Computed mean nearest-neighbour distance and surface energy for a set of films that contain germanium

For each of 17 films that contain germanium, the table gives the mean nearest-neighbour distance and surface energy as calculated with SevenNet-l3i5 in SevenNet.

```
crystal,crystal structure,film,mean nearest-neighbour distance (Å),surface energy (J/m²)
Ag2GeTeS2(010),Imm2,11.9 Å,2.4079,0.19
GeSnTeSe(11-20),R3m,6.3 Å,2.6989,0.33
LaSiGe(100),I-4m2,6.4 Å,2.6641,0.72
ThGe2(100),Cmmm,8.0 Å,2.7462,0.87
Li2GeO3(110),Cmc2_1,4.8 Å,1.7867,0.87
Ni2Ge3(10-10),P-3m1,3.5 Å,2.2977,0.97
GeSnO4(010),Cmmm,10.0 Å,1.9576,1.00
NiGe(100),Pnma,8.1 Å,2.3723,1.34
LiGeBO4(100),I-4,11.4 Å,1.5887,1.37
TiSiGe(001),C2/c,8.7 Å,2.5944,1.43
Zr2ZnNiGe2(010),Immm,3.8 Å,2.5915,1.54
TiTaSi2Ge2(110),F222,6.3 Å,2.4774,1.57
SiGeSnN4(010),P2_1/m,7.8 Å,1.7935,1.62
W2Si3Ge(010),Amm2,9.2 Å,2.5401,1.62
ZnRu2Ge(110),P4/mmm,6.3 Å,2.5862,1.67
Ta3Si5Ge(001),C2,6.6 Å,2.6321,1.73
TiNiGe(010),Pnma,7.5 Å,2.4273,1.76
```

ThGe2(100) has the largest mean nearest-neighbour distance in the table, 2.7462 Å. The smallest is that of LiGeBO4(100), 1.5887 Å. Sorting by surface energy does not bring the values of mean nearest-neighbour distance into any recognizable order.